For 8 crystals of space group Pm-3m that contain selenium I calculated the density and bulk modulus with SevenNet-l3i5, using SevenNet, and collected the results in the table below. The mean atomic mass isn't a calculated result. It follows directly from the chemical formula.

| crystal | density (g/cm³) | bulk modulus (GPa) | mean atomic mass (u) |
|---|---|---|---|
| Pt4SeS3 | 11.59 | 136 | 119.43 |
| Se | 5.80 | 77 | 78.97 |
| Pt4Se3S | 12.02 | 138 | 131.16 |
| Mg3ZnSeS3 | 3.54 | 71 | 39.18 |
| Y4PSe3 | 5.44 | 84 | 77.94 |
| MgZn3Se4 | 5.62 | 68 | 67.04 |
| Te3Se5 | 6.16 | 71 | 97.21 |
| Mg3ZnSe4 | 4.59 | 67 | 56.77 |

If you sort by bulk modulus, Pt4Se3S comes out on top with 138 GPa and Mg3ZnSe4 at the bottom with 67 GPa. As a rough rule, crystals with a higher bulk modulus here also tend to have a higher mean atomic mass, though not in every case. Y4PSe3 and Te3Se5 go against the trend. The bulk modulus is higher for Y4PSe3 (84 GPa versus 71 GPa), but the mean atomic mass of Y4PSe3 (77.94 u) is lower than that of Te3Se5 (97.21 u). The mean bulk modulus is 115 GPa for the 3 crystals that contain sulfur and 73 GPa for all the others.